# Table of electron affinity, band gap and ionisation energy for films with (11-20) faces that contain phosphorus

Scope: 10 films with (11-20) faces that contain phosphorus. Quantities: electron affinity, band gap and ionisation energy. Method: LDA, run in CP2K. Structural relaxation was done separately, with PBE, prior to these calculations.

| crystal | crystal structure | film | electron affinity (eV) | band gap (eV) | ionisation energy (eV) |
|---|---|---|---|---|---|
| Al5AsP4(11-20) | R3m | 3.9 Å | 3.93 | 2.188 | 6.12 |
| AlP(11-20) | wurtzite | 7.8 Å | 4.12 | 1.900 | 6.02 |
| Al2Ga2AsP3(11-20) | R3m | 3.9 Å | 3.93 | 1.945 | 5.87 |
| Al2SbP(11-20) | R3m | 4.1 Å | 3.86 | 1.849 | 5.70 |
| Al2AsP(11-20) | R3m | 7.9 Å | 4.40 | 1.232 | 5.63 |
| AlIn2AsP2(11-20) | P3m1 | 6.2 Å | 4.82 | 0.634 | 5.45 |
| AlGaPN(11-20) | P3m1 | 7.0 Å | 4.02 | 1.396 | 5.42 |
| Ga5As4P(11-20) | R3m | 4.0 Å | 3.85 | 1.537 | 5.39 |
| Ga5As3P2(11-20) | R3m | 6.0 Å | 4.92 | 0.358 | 5.28 |
| K2Pb2SbP(11-20) | P3m1 | 8.9 Å | 3.45 | 0.380 | 3.83 |

- Sorting by band gap shows a tendency: a larger band gap is usually paired with a higher ionisation energy.
- Compare Ga5As4P(11-20) and Al2AsP(11-20). The band gap is 1.537 eV for Ga5As4P(11-20) and 1.232 eV for Al2AsP(11-20), and the ionisation energy is 5.39 eV for Ga5As4P(11-20) and 5.63 eV for Al2AsP(11-20). The crystal with the larger band gap thus has the lower ionisation energy, against the tendency.
- The 7 crystals that contain aluminium have a mean band gap of 1.592 eV. The others average 0.758 eV.
- The band gap is largest for Al5AsP4(11-20), at 2.188 eV, and smallest for Ga5As3P2(11-20), at 0.358 eV.